Calculated effective hole mass and formation energy of crystals of space group Cm that contain nitrogen

For 14 crystals of space group Cm that contain nitrogen, the effective hole mass and formation energy were calculated with LDA in SIESTA. The results are given in the following table. Unlike the other columns, the mean atomic mass derives from the chemical formula alone.

```
crystal       hole mass (mₑ)  formation energy (eV/atom)  mean atomic mass (u)
LiSiGeN3               1.915                     −1.2002                    25
Y3Sc2In3N8             0.523                     −1.5622                    51
ScAl2GaN4              2.207                     −1.7179                    28
Al2PN                  0.429                     −1.0450                    25
YAl2GaN4               1.721                     −1.5628                    34
AlBN2                  0.867                     −1.3959                    16
B4PN3                  0.345                     −1.0190                    15
Y3Sc2Al3N8             0.704                     −2.0129                    34
YGaN2                  0.660                     −1.3721                    47
GaAlN2                 0.606                     −1.4637                    31
NaSiGeN3               1.570                     −1.0842                    28
B2PN                   0.487                     −0.6297                    17
B4P3N                  0.358                     −0.4447                    19
NaLiSi2Ge2N6           1.619                     −1.1078                    26
```

The formation energy ranges from −2.0129 eV/atom for Y3Sc2Al3N8 to −0.4447 eV/atom for B4P3N. The formation energy tends to decrease as the mean atomic mass increases. Crystals whose mean atomic mass is higher mostly show a lower formation energy.

One exception is YGaN2, compared with ScAl2GaN4. Although the mean atomic mass of YGaN2 is higher (47 u against 28 u), its formation energy (−1.3721 eV/atom) is higher than that of ScAl2GaN4 (−1.7179 eV/atom). The results for NaSiGeN3 and AlBN2 do not follow the tendency either. NaSiGeN3 shows the higher mean atomic mass of the two (28 u compared with 16 u), whereas its formation energy, at −1.0842 eV/atom, is higher than the value of −1.3959 eV/atom obtained for AlBN2. A mean formation energy of −0.7846 eV/atom is obtained for the 4 crystals that contain phosphorus, against −1.4480 eV/atom for all others.